## Crystals that contain selenium: band gaps

Calculated band gaps of 8 crystals that contain selenium. Method BLYP, program Quantum ESPRESSO. Crystal structures relaxed with LDA before these calculations. Unlike the other columns, mean atomic mass follows directly from the formula.

| crystal | structure | mean atomic mass (u) | band gap (eV) |
|---|---|---|---|
| Cd6Te3SeS2 | Cm | 100 | 0.5 |
| Hg6Te3SeS2 | Cm | 144 | 0.0 |
| Mg6Te3SeS2 | Cm | 56 | 2.3 |
| Cd4Te3Se | P-43m | 114 | 0.6 |
| Cd4TeSe3 | P-43m | 102 | 0.6 |
| Zn6Te3SeS2 | Cm | 77 | 1.1 |
| Cd2TeSe | P-4m2 | 108 | 0.5 |
| CdSe | zinc blende | 96 | 0.6 |

Mean atomic mass tends to fall as band gap rises in this table. An exception is Cd4Te3Se: its band gap is larger than that of Cd6Te3SeS2 (0.6 eV against 0.5 eV), yet its mean atomic mass is higher (114 u against 100 u). In Zn6Te3SeS2 1.1 eV, Cd6Te3SeS2 0.5 eV, Hg6Te3SeS2 0.0 eV, one element moves down its group and band gap falls at each step. Band gap ranges from 0.0 eV for Hg6Te3SeS2 to 2.3 eV for Mg6Te3SeS2.